Band gaps in a set of crystals of space group Fm-3m

Using GPAW with MS2, we calculated the band gaps for 12 crystals of space group Fm-3m. The table shows what came out. All structures used here had first been relaxed with PBEsol. The mean atomic mass simply follows from each formula and does not come from the calculations.

| crystal | band gap (eV) | mean atomic mass (u) |
|---|---|---|
| Cs2CdPbI6 | 1.16 | 134.68 |
| ZrFeF6 | 0.00 | 32.63 |
| In3Ge | 0.00 | 104.27 |
| GaFe3 | 0.00 | 59.31 |
| Rb3Bi | 0.45 | 116.35 |
| Cs2CdPbCl6 | 2.72 | 79.81 |
| Cs2SiF6 | 7.86 | 45.32 |
| Li3Bi | 0.36 | 57.45 |
| Fe3Sn | 0.00 | 71.56 |
| Cs2CdPbF6 | 3.76 | 69.94 |
| Cs2CdPbBr6 | 1.97 | 106.49 |
| KNa2CrF6 | 2.58 | 25.11 |

The series Cs2CdPbF6 3.76 eV, Cs2CdPbCl6 2.72 eV, Cs2CdPbBr6 1.97 eV, Cs2CdPbI6 1.16 eV swaps one element for the next one down its group, and each step lowers the band gap. For these crystals, the mean atomic mass and the band gap seem to vary independently of each other. If we split the table, the 5 crystals that contain caesium come to a mean band gap of 3.49 eV, compared with 0.48 eV for the others.